Below are 14 crystals of space group C2. For each one the table gives the formation energy, density and band gap, as calculated with r2SCAN in VASP.

```json
[
  {"crystal": "AgAu2Pt3", "formation energy (eV/atom)": 0.016, "density (g/cm³)": 18.4, "band gap (eV)": 0.00},
  {"crystal": "Ta4Ru3Os", "formation energy (eV/atom)": -0.273, "density (g/cm³)": 15.8, "band gap (eV)": 0.00},
  {"crystal": "Ta4Nb2CN2", "formation energy (eV/atom)": -0.928, "density (g/cm³)": 12.9, "band gap (eV)": 0.00},
  {"crystal": "Hf2Si3Ge", "formation energy (eV/atom)": -0.455, "density (g/cm³)": 8.7, "band gap (eV)": 0.00},
  {"crystal": "Ti3TaSi4Ge4", "formation energy (eV/atom)": -0.418, "density (g/cm³)": 6.7, "band gap (eV)": 0.00},
  {"crystal": "Sc3Ga2InN6", "formation energy (eV/atom)": -1.103, "density (g/cm³)": 5.9, "band gap (eV)": 2.04},
  {"crystal": "Sc3Al2InN6", "formation energy (eV/atom)": -1.476, "density (g/cm³)": 5.1, "band gap (eV)": 1.72},
  {"crystal": "CdAg2SiSe2S2", "formation energy (eV/atom)": -0.499, "density (g/cm³)": 5.0, "band gap (eV)": 1.09},
  {"crystal": "Zr2HfTiS2O6", "formation energy (eV/atom)": -2.931, "density (g/cm³)": 4.8, "band gap (eV)": 1.52},
  {"crystal": "Zr2HfTiS4O4", "formation energy (eV/atom)": -2.436, "density (g/cm³)": 4.6, "band gap (eV)": 0.87},
  {"crystal": "SiGeSn2Se4S4", "formation energy (eV/atom)": -0.455, "density (g/cm³)": 3.9, "band gap (eV)": 2.19},
  {"crystal": "Si2SnCO8", "formation energy (eV/atom)": -2.084, "density (g/cm³)": 3.6, "band gap (eV)": 3.75},
  {"crystal": "CsRb3Ga4S8", "formation energy (eV/atom)": -1.223, "density (g/cm³)": 3.2, "band gap (eV)": 3.63},
  {"crystal": "Si2CO6", "formation energy (eV/atom)": -2.328, "density (g/cm³)": 2.9, "band gap (eV)": 7.12}
]
```

For density, the extremes are AgAu2Pt3 (18.4 g/cm³), with the highest value, and Si2CO6 (2.9 g/cm³), with the lowest value. There is a general tendency for the density to be lower in crystals whose band gap is larger. Exceptions exist. Take Sc3Ga2InN6: its band gap, 2.04 eV, is larger than that of Zr2HfTiS4O4, 0.87 eV. Yet its density, 5.9 g/cm³, is higher than that of Zr2HfTiS4O4, 4.6 g/cm³. A mean density of 11.8 g/cm³ applies to the 3 crystals that contain tantalum, against 6.0 g/cm³ for all other entries. Keep in mind that a calculation like this cannot show whether each crystal can be made. Some are known only on paper.